# Formation energy, elastic constant C13 and elastic constant C11 of crystals that contain manganese

We look at the formation energy, elastic constant C13 and elastic constant C11 of 9 crystals that contain manganese. The numbers are calculated, not measured. The method is PET-OMat-S, and the program is UPET 0.3.1.

| crystal | structure | formation energy (eV/atom) | C13 (GPa) | C11 (GPa) |
|---|---|---|---|---|
| MnNi5Ir6 | P4/mmm | -0.0016 | 197.1 | 438 |
| MnFeCo9Pt | P3m1 | 0.0154 | 67.1 | 286 |
| VMn2 | CdI2 type | 0.0807 | 182.8 | 276 |
| Mn4AlInC2 | P-6m2 | -0.1364 | 95.9 | 274 |
| Mn3Fe3Ni4 | P4/mmm | -0.0157 | 90.0 | 246 |
| Mn3Ni3Sn2 | P4mm | -0.0427 | 77.5 | 136 |
| MnPtTe2 | P-3m1 | -0.1701 | 64.0 | 106 |
| SrMn2Si2 | P4mm | -0.0739 | 36.6 | 74 |
| KMnRuAs2 | I-4m2 | -0.3805 | 29.7 | 73 |

The formation energy is highest for VMn2 (0.0807 eV/atom). It is lowest for KMnRuAs2 (-0.3805 eV/atom). A higher formation energy usually means a higher elastic constant C11 in this table. The link is a tendency, not an exact one. Compare VMn2 with MnNi5Ir6. The formation energy of VMn2 is higher, 0.0807 eV/atom against -0.0016 eV/atom. But the elastic constant C11 of VMn2 is lower, 276 GPa against 438 GPa. Mn3Ni3Sn2 and Mn4AlInC2 give another counterexample. Here Mn3Ni3Sn2 has a higher formation energy than Mn4AlInC2, at -0.0427 eV/atom versus -0.1364 eV/atom. But the elastic constant C11 of Mn3Ni3Sn2 is lower, at 136 GPa versus 274 GPa.